The following 15 point defects in crystals that contain arsenic were calculated with PET-OMat-S+D3(BJ) in UPET 0.3.1, and the table reports their substitution energy, distance to the site's neighbours and change in volume per atom.

| crystal | crystal structure | defect | substitution energy (eV) | mean distance to neighbours (Å) | change in volume (%) |
|---|---|---|---|---|---|
| RbKAs2F12 | P-1 | Si-doped, cell of 32 atoms | -2.6 | 1.7103 | -1.2 |
| RuAs2 | Pnnm | Mn-doped, cell of 24 atoms | 0.5 | 2.4046 | -0.8 |
| In3AsP2 | P3m1 | Zn-doped, cell of 24 atoms | 0.4 | 2.4239 | -2.2 |
| Al8BiAs7 | Pmm2 | Si-doped, cell of 32 atoms | 1.5 | 2.4372 | -0.3 |
| Al6SbAsP4 | Cm | S-doped, cell of 36 atoms | -0.5 | 2.4391 | -0.2 |
| As2S3 | C2/m | Se-doped, cell of 30 atoms | 1.3 | 2.5445 | 0.0 |
| Al2AsP | R3m | Sn-doped, cell of 28 atoms | 1.3 | 2.5617 | 1.5 |
| Ga3AlAs4 | P3m1 | Bi-doped, cell of 32 atoms | 1.3 | 2.6410 | 2.2 |
| Zn2Sn2SbAs3 | C2 | Hg-doped, cell of 32 atoms | 0.7 | 2.6627 | 1.5 |
| Al2In3As3P2 | R3m | Pb-doped, cell of 30 atoms | 1.3 | 2.6770 | 1.1 |
| Al4SbAs2P | Pm | Te-doped, cell of 32 atoms | -0.3 | 2.6836 | -0.1 |
| GaAs | zinc blende | Te-doped, cell of 32 atoms | 0.4 | 2.6967 | 2.0 |
| AlIn5As6 | Cm | Pb-doped, cell of 48 atoms | 1.0 | 2.7216 | 0.7 |
| BaCa2AsP | P4mm | Te-doped, cell of 30 atoms | -0.1 | 3.0643 | 2.5 |
| As2Te3 | R-3m | Bi-doped, cell of 35 atoms | -0.2 | 3.0731 | 1.8 |

The substitution energies range from -2.6 eV for Si-doped RbKAs2F12 to 1.5 eV for Si-doped Al8BiAs7. The substitution energy and the change in volume per atom appear to be unrelated for the crystals considered here.

The defect energies are for neutral defects, with atoms exchanged with the pure elements.